Mean nearest-neighbour distance, effective hole mass and band gap of crystals that contain gold

The numbers below are calculated, not measured. They give mean nearest-neighbour distance, effective hole mass and band gap for 10 crystals that contain gold, from HSE06 runs in VASP 6.6.1.

```
crystal     structure  mean nearest-neighbour distance (Å)  hole mass (mₑ)  band gap (eV)
Ga2Au2TeS3         C2                                 2.37            0.45          1.617
AlCd2AuTe4      I-42m                                 2.70            0.27          1.269
AgAu2PSe4       I-42m                                 2.39            0.13          0.418
ScAuS2           R-3m                                 2.36            0.42          2.219
GaCd2AuS4       I-42m                                 2.39            0.53          1.445
Au2Se           Pn-3m                                 2.41            0.69          2.737
Mg2GaAuS4       I-42m                                 2.36            1.91          2.537
AlGaAu2S4         I-4                                 2.33            0.56          1.504
GaAuS2           R-3m                                 2.33            0.53          1.570
CdAu2SnS4       I-42m                                 2.46            0.14          0.310
```

The largest effective hole mass in the table belongs to Mg2GaAuS4 (1.91 mₑ). The smallest belongs to AgAu2PSe4 (0.13 mₑ). There is a rough trend. A larger effective hole mass mostly comes with a larger band gap.

Compare AlGaAu2S4 with ScAuS2. AlGaAu2S4 has a larger effective hole mass (0.56 mₑ against 0.42 mₑ). Its band gap, though, is smaller: 1.504 eV against 2.219 eV. Group the crystals by whether they contain gallium. The 5 that do have a mean effective hole mass of 0.80 mₑ. The others come to 0.33 mₑ.